For 17 aluminium-doped crystals, the distance to the site's neighbours, change in volume per atom and substitution energy were calculated with SevenNet-l3i5, using SevenNet, and the results are collected in the following table.

<table>
<tr><th>crystal</th><th>crystal structure</th><th>defect</th><th>mean distance to neighbours (Å)</th><th>change in volume (%)</th><th>substitution energy (eV)</th></tr>
<tr><td>ScZnInO4</td><td>R3m</td><td>Al-doped, cell of 28 atoms</td><td>1.835</td><td>−0.671</td><td>−2.768</td></tr>
<tr><td>Si3N4</td><td>Fd-3m</td><td>Al-doped, cell of 28 atoms</td><td>1.878</td><td>1.258</td><td>0.274</td></tr>
<tr><td>SiGe3O8</td><td>R-3</td><td>Al-doped, cell of 24 atoms</td><td>1.973</td><td>0.425</td><td>−2.438</td></tr>
<tr><td>Hf3SnO8</td><td>Immm</td><td>Al-doped, cell of 24 atoms</td><td>1.994</td><td>−2.965</td><td>4.389</td></tr>
<tr><td>GaInO3</td><td>P6_3/mmc</td><td>Al-doped, cell of 40 atoms</td><td>2.007</td><td>−2.441</td><td>−2.814</td></tr>
<tr><td>YGa2</td><td>P6/mmm</td><td>Al-doped, cell of 24 atoms</td><td>2.417</td><td>0.137</td><td>0.153</td></tr>
<tr><td>SiGe3C</td><td>R3m</td><td>Al-doped, cell of 40 atoms</td><td>2.453</td><td>0.038</td><td>−0.119</td></tr>
<tr><td>Si3Ge5</td><td>Cm</td><td>Al-doped, cell of 32 atoms</td><td>2.472</td><td>0.403</td><td>0.294</td></tr>
<tr><td>Sn2SeS3</td><td>Ima2</td><td>Al-doped, cell of 24 atoms</td><td>2.497</td><td>−2.532</td><td>−1.032</td></tr>
<tr><td>CaGaGe</td><td>P6_3/mmc</td><td>Al-doped, cell of 36 atoms</td><td>2.509</td><td>0.033</td><td>0.482</td></tr>
<tr><td>MnZnNi6</td><td>P4/mmm</td><td>Al-doped, cell of 32 atoms</td><td>2.513</td><td>−0.262</td><td>−1.194</td></tr>
<tr><td>SiGe6Sn</td><td>P3m1</td><td>Al-doped, cell of 32 atoms</td><td>2.536</td><td>0.648</td><td>−0.041</td></tr>
<tr><td>TiTaSi4</td><td>Amm2</td><td>Al-doped, cell of 30 atoms</td><td>2.602</td><td>−0.059</td><td>0.025</td></tr>
<tr><td>Ti6Sn2B</td><td>P-62m</td><td>Al-doped, cell of 27 atoms</td><td>2.808</td><td>−0.998</td><td>0.224</td></tr>
<tr><td>Pd9Sn2Bi</td><td>P4/mmm</td><td>Al-doped, cell of 24 atoms</td><td>2.814</td><td>−1.523</td><td>−0.464</td></tr>
<tr><td>PbTe</td><td>rock salt</td><td>Al-doped, cell of 32 atoms</td><td>3.029</td><td>−1.534</td><td>0.721</td></tr>
<tr><td>YZn</td><td>CsCl type</td><td>Al-doped, cell of 32 atoms</td><td>3.122</td><td>0.219</td><td>−0.128</td></tr>
</table>

In this table, the change in volume per atom and the distance to the site's neighbours show no clear relation. The largest change in volume per atom is found for Al-doped Si3N4 and the smallest for Al-doped Hf3SnO8. Averaged over the 6 crystals that contain silicon, the change in volume per atom is 0.452 %. For the remaining crystals the mean is −1.140 %. All defects considered are neutral. Their energies are given for atoms exchanged with the pure elements.